Elastic constant C44 and transverse speed of sound of crystals of space group I-4m2

I ran PET-MAD-S 1.6+D3(BJ) calculations in UPET for 12 crystals of space group I-4m2, and the table collects their elastic constant C44 and transverse speed of sound.

```
crystal      C44 (GPa)  transverse speed of sound (km/s)
Si4PbC5            163                               5.1
Lu2ScInN4          142                               3.8
Y2ScInN4           117                               4.4
Al5As3P2            57                               3.6
GaIn2As2N           48                               2.5
Ga3In2SbAs4         38                               2.4
In3As2P             35                               2.2
Al2InBi3            30                               1.9
Mg3Te2S             22                               2.2
ZnCd4Te4Se          21                               1.6
Cd3Hg2SeS4          21                               1.5
Hg7Se2S5            18                               1.2
```

Elastic constant C44 ranges from 18 GPa for Hg7Se2S5 up to 163 GPa for Si4PbC5. On the whole, elastic constant C44 rises with transverse speed of sound in this table, with some exceptions. One case against the trend: for Y2ScInN4 the transverse speed of sound is 4.4 km/s and the elastic constant C44 is 117 GPa, for Lu2ScInN4 the transverse speed of sound is 3.8 km/s and the elastic constant C44 is 142 GPa. The higher transverse speed of sound here comes with the lower elastic constant C44. For the crystals that contain nitrogen, 3 in all, the elastic constant C44 averages 102 GPa. For the remaining ones it averages 45 GPa.